The minimum direct gap, mean nearest-neighbour distance, effective hole mass and effective electron mass shown here were obtained from rev-vdW-DF2 calculations in VASP for 17 crystals that contain sulfur.

| crystal | structure | minimum direct gap (eV) | mean nearest-neighbour distance (Å) | hole mass (mₑ) | electron mass (mₑ) |
|---|---|---|---|---|---|
| Ge3SO6 | P2_1/m | 3.298 | 1.72 | 2.12 | 0.925 |
| Mo2Te3S | Cm | 0.951 | 2.57 | 1.83 | 0.758 |
| SiS2 | P2_1/c | 3.066 | 2.15 | 1.41 | 0.560 |
| W4Se7S | P3m1 | 1.055 | 2.53 | 1.07 | 0.553 |
| MgPbS2 | R3m | 1.667 | 2.55 | 0.75 | 0.546 |
| ZrSnS4 | P-3m1 | 1.487 | 2.58 | 0.75 | 0.483 |
| Zn2SO4 | P2/c | 3.078 | 1.67 | 0.66 | 0.389 |
| Sn3Se4S2 | P3m1 | 0.806 | 2.69 | 0.63 | 0.304 |
| MgS | rock salt | 3.752 | 2.60 | 0.50 | 0.344 |
| SiS2 | CdI2 type | 1.940 | 2.32 | 0.50 | 0.370 |
| Hg2SO4 | P2/c | 2.544 | 1.70 | 0.50 | 0.372 |
| GeSnBi4S8 | C2/m | 0.585 | 2.75 | 0.48 | 0.217 |
| ZnS | zinc blende | 1.986 | 2.34 | 0.36 | 0.165 |
| Ga2SeS | R3m | 1.042 | 2.42 | 0.30 | 0.145 |
| SnS | Pnma | 0.944 | 2.65 | 0.29 | 0.192 |
| Ga3In3Se4S2 | Cm | 0.513 | 2.50 | 0.20 | 0.105 |
| In4TeSeS2 | Cm | 0.363 | 2.61 | 0.16 | 0.091 |

I found that a larger minimum direct gap usually went together with a smaller mean nearest-neighbour distance. An exception to this was MgS: its minimum direct gap (3.752 eV) was larger than that of SiS2 (CdI2 type) (1.940 eV), but its mean nearest-neighbour distance (2.60 Å) was larger than that of SiS2 (CdI2 type) (2.32 Å).

Of all the crystals in the table, GeSnBi4S8 had the largest mean nearest-neighbour distance (2.75 Å), and Zn2SO4 had the smallest mean nearest-neighbour distance (1.67 Å). SiS2 (P2_1/c) and Zn2SO4 had almost the same minimum direct gap (3.066 eV and 3.078 eV), but their mean nearest-neighbour distance differed clearly, at 2.15 Å and 1.67 Å.